Calculated formation energy, volume per atom and maximum atomic spin moment of crystals that contain phosphorus

Listed below are 16 crystals that contain phosphorus together with their formation energy, volume per atom and maximum atomic spin moment. These values were obtained from PBE+U calculations in VASP 6.6.1.

| crystal | formation energy (eV/atom) | volume per atom (Å³) | max. spin moment of an atom (μB) |
|---|---|---|---|
| Gd3Ni6Si4P2 (Immm) | -0.89 | 14.9 | 6.9 |
| Gd2Pd7P4 (Pmn2_1) | -0.85 | 16.9 | 6.9 |
| Gd2ZnP3 (Pnma) | -0.99 | 20.9 | 6.9 |
| GdZrCo12P7 (P-6) | -0.80 | 11.8 | 6.9 |
| CsMn2P6O18 (P-1) | -2.60 | 15.4 | 4.6 |
| FePbPO5 (C2/m) | -2.05 | 13.1 | 4.3 |
| MnAs2PO9 (C2/c) | -1.93 | 13.9 | 3.8 |
| FeP2F12 (I-42d) | -2.84 | 13.5 | 3.8 |
| MnNiP2O8 (P2_1/m) | -2.21 | 11.2 | 3.4 |
| CrPO4 (Cmcm) | -2.58 | 10.9 | 2.9 |
| NaCrP2O7 (P2_1) | -2.66 | 12.3 | 2.9 |
| V3CoP4O16 (Pm) | -2.55 | 12.0 | 2.8 |
| Mg2CrP2O9 (Iba2) | -2.73 | 13.3 | 2.2 |
| CaV2P4O14 (P-1) | -2.85 | 12.6 | 1.9 |
| CaNiP2O7 (P-1) | -2.74 | 11.8 | 1.8 |
| VCd2PO7 (P2_1) | -2.23 | 13.8 | 0.0 |

MnNiP2O8 and VCd2PO7 have almost equal formation energies, -2.21 eV/atom and -2.23 eV/atom. Their maximum atomic spin moments, however, are clearly different: 3.4 μB and 0.0 μB. A tendency is apparent: where the formation energy is higher, the maximum atomic spin moment is usually larger as well. One exception is VCd2PO7, compared with FeP2F12. Although the formation energy of VCd2PO7 is higher (-2.23 eV/atom against -2.84 eV/atom), its maximum atomic spin moment (0.0 μB) is smaller than that of FeP2F12 (3.8 μB). Another case of this kind is found in MnNiP2O8 and CsMn2P6O18. The formation energy of MnNiP2O8, -2.21 eV/atom, is higher than that of CsMn2P6O18, -2.60 eV/atom. Nevertheless, the maximum atomic spin moment of MnNiP2O8 (3.4 μB) is smaller than that of CsMn2P6O18 (4.6 μB). Averaged over the 4 crystals that contain gadolinium, the maximum atomic spin moment is 6.9 μB. For the others, the average is 2.9 μB.